The following table gives calculated values for 12 films that contain oxygen. The surface energy and minimum direct gap were computed with PBEsol, and all runs were performed with the unnamed plane-wave code.

| crystal | crystal structure | film | surface energy (J/m²) | minimum direct gap (eV) |
|---|---|---|---|---|
| BaMoO4(001) | I4_1/a | 6.3 Å | 0.36 | 3.98 |
| Ba3ZnN2O(110) | P4/mmm | 11.5 Å | 0.37 | 0.36 |
| TiO2(101) | I4_1/amd | 10.5 Å | 0.57 | 3.01 |
| Ba2ZrO4(100) | I4/mmm | 10.4 Å | 0.91 | 2.91 |
| LaBiO4(001) | C2/c | 6.2 Å | 0.97 | 0.92 |
| ThSO(100) | P4/nmm | 7.9 Å | 1.10 | 2.13 |
| SiGeO4(010) | Cmmm | 15.3 Å | 1.15 | 2.35 |
| ScZrTaO6(100) | P4_2nm | 7.2 Å | 1.21 | 3.46 |
| Sr2TaGaO6(100) | I4/m | 11.1 Å | 1.31 | 3.32 |
| SiO2(110) | rutile | 8.9 Å | 1.44 | 3.57 |
| AlWO4(110) | C2/m | 14.5 Å | 1.56 | 0.78 |
| Ca2PtO4(100) | Pbam | 14.3 Å | 1.88 | 0.61 |

The largest minimum direct gap in the table belongs to BaMoO4(001) (3.98 eV), the smallest to Ba3ZnN2O(110) (0.36 eV). No clear relation between surface energy and minimum direct gap is apparent in this table.